**Computed mean nearest-neighbour distance, band gap, ionisation energy and surface energy of films with (11-20) faces**

The table below lists the mean nearest-neighbour distance, band gap, ionisation energy and surface energy of 14 films with (11-20) faces. I calculated all values with r2SCAN in the unnamed code.

| crystal | crystal structure | film | mean nearest-neighbour distance (Å) | band gap (eV) | ionisation energy (eV) | surface energy (J/m²) |
|---|---|---|---|---|---|---|
| Y2GaInN4(11-20) | R-3m | 8.4 Å | 2.1266 | 1.1 | 3.87 | 1.866 |
| Y2ScAlO6(11-20) | P-6m2 | 5.3 Å | 1.9621 | 3.5 | 5.03 | 1.317 |
| BaSb2O6(11-20) | P-31m | 8.1 Å | 2.0147 | 2.8 | 7.23 | 1.201 |
| NaNbO3(11-20) | R3c | 11.0 Å | 1.9644 | 3.0 | 6.79 | 1.010 |
| In2CO(11-20) | P3m1 | 3.7 Å | 2.0874 | 0.5 | 5.26 | 0.888 |
| AlGa2SbAs2(11-20) | P3m1 | 6.2 Å | 2.4763 | 0.5 | 5.23 | 0.691 |
| In3P2N(11-20) | P3m1 | 7.9 Å | 2.3182 | 0.9 | 5.40 | 0.549 |
| Ga4SbAsP2(11-20) | R3m | 4.1 Å | 2.3456 | 1.9 | 5.52 | 0.516 |
| In5P3N2(11-20) | R3m | 3.9 Å | 2.2363 | 1.8 | 5.61 | 0.492 |
| Cd5SeS4(11-20) | R3m | 6.2 Å | 2.4990 | 2.1 | 6.05 | 0.466 |
| Al3InBAs5(11-20) | R3m | 3.9 Å | 2.2941 | 1.8 | 5.53 | 0.464 |
| MgZnSe2(11-20) | R3m | 4.1 Å | 2.4010 | 3.3 | 6.39 | 0.392 |
| Zn2BeSe2S(11-20) | P3m1 | 9.5 Å | 2.2532 | 2.8 | 6.03 | 0.297 |
| GeSn4Te4Se(11-20) | R3m | 8.7 Å | 2.8454 | 0.9 | 4.81 | 0.210 |

As a tendency, the surface energy falls as the mean nearest-neighbour distance rises in this table. AlGa2SbAs2(11-20) and Zn2BeSe2S(11-20) go against this: with 2.4763 Å against 2.2532 Å, AlGa2SbAs2(11-20) has the larger mean nearest-neighbour distance, while its surface energy (0.691 J/m²) is higher than that of Zn2BeSe2S(11-20) (0.297 J/m²).